We calculated the shear modulus, bulk modulus and elastic constant C13 of 18 crystals that contain copper. The method was PET-OMat-S, and the program was UPET 0.3.1. The results fill the table below.

```
crystal      structure  shear modulus (GPa)  bulk modulus (GPa)  C13 (GPa)
LiGa2CuTe4       I-42m                18.35               37.12      28.34
NaCuCl2         P4/mmm                14.19               37.54      27.82
Mg2AlCuTe4       I-42m                16.93               40.53      33.92
NaCuS           P4/nmm                25.92               49.77      32.70
CuGeTeS            R3m                17.71               66.76      51.63
CuPTe2            R-3m                29.59               68.12      53.32
Sc2V2CuPt       P4/mmm                32.79               96.21      90.04
NiCuSbAs          P3m1                28.78               99.23      72.48
InCuAu2         P4/mmm                19.40              103.84      95.55
Zn2CdCuO4         P3m1                27.65              114.45      91.75
Ni2Cu3AgSn2        R3m                18.30              120.01      84.34
Zr2CuPt         P4/mmm                26.55              137.17     125.05
NiCu3Pt           P3m1                26.10              138.14      79.20
TiNb2CoCu6        P4mm                32.81              151.39     141.03
VCuGe2O6            R3                71.45              174.82      99.80
Cu6PtIr          P-6m2                53.60              175.17     115.09
CoNi2Cu2Pt        P3m1                77.74              185.13     109.19
Co2NiCu           R-3m                80.57              185.95      98.38
```

At the top for bulk modulus stands Co2NiCu, with 185.95 GPa. At the bottom stands LiGa2CuTe4, with 37.12 GPa. There is a clear trend. A higher elastic constant C13 tends to come with a higher bulk modulus. A few crystals may break it. InCuAu2 and NiCu3Pt go against the trend. The elastic constant C13 is 95.55 GPa for InCuAu2 and 79.20 GPa for NiCu3Pt. But the bulk modulus is 103.84 GPa for InCuAu2 and 138.14 GPa for NiCu3Pt, so it is lower for InCuAu2. Zr2CuPt breaks the pattern too when set beside Co2NiCu. It has the higher elastic constant C13 of the two, 125.05 GPa against 98.38 GPa. Its bulk modulus of 137.17 GPa is still lower than the 185.95 GPa found for Co2NiCu. Group the crystals by whether they contain cobalt. The 3 that do have a mean bulk modulus of 174.16 GPa. The others have 97.26 GPa.